For each of 11 scandium-doped crystals that contain carbon, the table lists the change in volume per atom, substitution energy, density of states near the Fermi level and distance to the site's neighbours. These are computed values, obtained with r2SCAN as implemented in VASP 6.6.1.

| crystal | crystal structure | defect | change in volume (%) | substitution energy (eV) | DOS within 0.4 eV of the Fermi level (states/eV per atom) | mean distance to neighbours (Å) |
|---|---|---|---|---|---|---|
| TiC | rock salt | Sc-doped, cell of 32 atoms | 1.33 | 1.333 | 0.146 | 2.231 |
| Nb2PC | P6_3/mmc | Sc-doped, cell of 32 atoms | 0.44 | −0.920 | 0.297 | 2.270 |
| TaNbC2 | R-3m | Sc-doped, cell of 32 atoms | 0.40 | −1.098 | 0.319 | 2.272 |
| TaC | rock salt | Sc-doped, cell of 54 atoms | 0.27 | −1.311 | 0.280 | 2.268 |
| HfTi2C3 | P-3m1 | Sc-doped, cell of 24 atoms | −0.09 | 1.177 | 0.154 | 2.287 |
| Zr2CS | P6_3/mmc | Sc-doped, cell of 32 atoms | −0.11 | −0.125 | 0.208 | 2.342 |
| Zr2Al4C5 | R-3m | Sc-doped, cell of 33 atoms | −0.11 | 0.639 | 0.159 | 2.386 |
| ZrTa2C3 | P-3m1 | Sc-doped, cell of 24 atoms | −0.41 | −0.067 | 0.260 | 2.323 |
| ZrNb2CN2 | Immm | Sc-doped, cell of 30 atoms | −0.60 | −0.580 | 0.346 | 2.251 |
| YB2C2 | P4/mbm | Sc-doped, cell of 40 atoms | −1.20 | 0.577 | 0.170 | 2.673 |
| YC2 | I4/mmm | Sc-doped, cell of 24 atoms | −2.00 | 0.552 | 0.260 | 2.564 |

- As a rule, the density of states near the Fermi level is lower where the substitution energy is higher, though the rule is not strict.
- The tendency does not hold for Sc-doped ZrNb2CN2 and Sc-doped TaC. With −0.580 eV against −1.311 eV, Sc-doped ZrNb2CN2 has the higher substitution energy, but with 0.346 states/eV per atom against 0.280 states/eV per atom, its density of states near the Fermi level is higher.
- If we separate the 3 crystals that contain niobium from the rest, their mean density of states near the Fermi level is 0.321 states/eV per atom, against 0.205 states/eV per atom for the rest.